## Calculation record: volume per atom and net spin moment per atom of crystals of three elements

Listed below are 9 crystals of three elements with their volume per atom and net spin moment per atom, calculated in VASP 6.6.1 at the PBEsol level.

```
crystal            volume per atom (Å³)  net moment per atom (μB)
VMnB4 (Pmmm)                        7.5                      0.00
CoNi9Pt2 (P4/mmm)                  11.2                      0.67
TiCo4W (R-3m)                      11.7                      0.22
SrNi2O6 (P-31m)                    12.1                      0.22
ScHfMn4 (F-43m)                    13.4                      0.31
CeAg2Si2 (I4/mmm)                  18.4                      0.12
Ti2NbO6 (C222)                     21.0                      0.09
BaFe2Se4 (I4/m)                    22.1                      0.19
BaCrS2 (P4/nmm)                    23.0                      0.99
```

The net spin moment per atom is largest for BaCrS2, at 0.99 μB, and smallest for VMnB4, at 0.00 μB. The table shows no clear relation between the net spin moment per atom and the volume per atom.